**Maximum shift of a host atom and outward shift of the neighbours for a set of carbon vacancies**

We ran SevenNet-l3i5 calculations in SevenNet 0.13.0 for 8 carbon vacancies and report their maximum shift of a host atom and outward shift of the neighbours in the following table.

```
crystal,crystal structure,defect,max. shift of a host atom (Å),mean outward shift of neighbours (Å)
Ga4C,R-3m,"C vacancy (2-fold site), cell of 29 atoms",0.76,0.764
Hf3GaC,Cmcm,"C vacancy, cell of 29 atoms",0.07,0.051
Si5SnC6,P3m1,"C vacancy (site 6 of 6), cell of 35 atoms",0.08,-0.020
ZrTi2C3,P-3m1,"C vacancy (next to 3 Ti and 3 Zr), cell of 23 atoms",0.11,0.083
C,diamond,"C vacancy, cell of 53 atoms",0.19,0.190
GeC,P6_3mc,"C vacancy (site 2 of 2), −2% biaxial strain in the (0001) plane, cell of 31 atoms",0.07,-0.049
ZrAlWC,P-6m2,"C vacancy, cell of 31 atoms",0.05,-0.008
Ti3AlC,Pm-3m,"C vacancy, cell of 39 atoms",0.04,-0.015
```

At the top of the range in outward shift of the neighbours sits the C vacancy in Ga4C with 0.764 Å, and at the bottom the C vacancy in GeC with −0.049 Å. As a rule, the outward shift of the neighbours tends to be larger where the maximum shift of a host atom is larger. Compare the C vacancy in Si5SnC6 and the C vacancy in ZrAlWC: the C vacancy in Si5SnC6 has a larger maximum shift of a host atom, 0.08 Å against 0.05 Å, and still its outward shift of the neighbours of −0.020 Å is smaller than the −0.008 Å of the C vacancy in ZrAlWC.